Each row of the table is one of 6 crystals of space group P-1 that contain aluminium, with its lattice parameter b, density and lattice parameter a as obtained from PBE calculations in GPAW.

| crystal | b (Å) | density (g/cm³) | a (Å) |
|---|---|---|---|
| AlCu | 6.3963 | 5.3 | 4.122 |
| MnAlO3 | 4.9638 | 4.4 | 4.828 |
| Al2SiO5 | 7.2279 | 3.5 | 5.654 |
| Al2SnO5 | 7.5661 | 4.8 | 5.830 |
| Li9Al4 | 5.3841 | 1.3 | 4.471 |
| TiAl12WMo2 | 7.2912 | 5.1 | 4.996 |

Of the crystals in the table, Al2SnO5 has the largest lattice parameter a, at 5.830 Å, and AlCu has the smallest, at 4.122 Å. In this table, a larger lattice parameter a mostly goes along with a larger lattice parameter b. One exception is MnAlO3 compared with AlCu: its lattice parameter a is larger, 4.828 Å against 4.122 Å, but its lattice parameter b of 4.9638 Å is smaller than the 6.3963 Å of AlCu.